Computed values of band gap, formation energy and mean nearest-neighbour distance for crystals of space group Amm2

The table lists the band gap, formation energy and mean nearest-neighbour distance of 10 crystals of space group Amm2, all calculated with PW91 in VASP.

```
crystal      band gap (eV)  formation energy (eV/atom)  mean nearest-neighbour distance (Å)
TaWSi3Ge             0.000                       −0.23                               2.6722
Y2Re4SiGeC2          0.000                       −0.40                               2.2200
Sn7C                 0.000                        0.42                               2.5589
SiGe7                0.000                        0.01                               2.4683
Pb7C                 0.000                        0.51                               2.7342
Ge7C                 0.000                        0.32                               2.2647
Zr3Co2WSi3           0.000                       −0.73                               2.5261
TiSnPb2O6            1.727                       −1.95                               2.0392
HfTiPb2O6            2.219                       −2.54                               2.0433
ZrTiPb2O6            2.234                       −2.50                               2.0377
```

The mean nearest-neighbour distance ranged from 2.0377 Å for ZrTiPb2O6 to 2.7342 Å for Pb7C. Crystals with a larger band gap mostly had a smaller mean nearest-neighbour distance.

The tendency did not hold for HfTiPb2O6 and TiSnPb2O6. HfTiPb2O6 had a band gap of 2.219 eV and a mean nearest-neighbour distance of 2.0433 Å, while TiSnPb2O6 had 1.727 eV and 2.0392 Å, so the larger band gap came with the larger mean nearest-neighbour distance. For Ge7C 2.2647 Å, Sn7C 2.5589 Å, Pb7C 2.7342 Å, where only one element moved down its group, the mean nearest-neighbour distance increased step by step. Calculations of this kind did not show whether all of these crystals can be made, and some of them exist only on paper.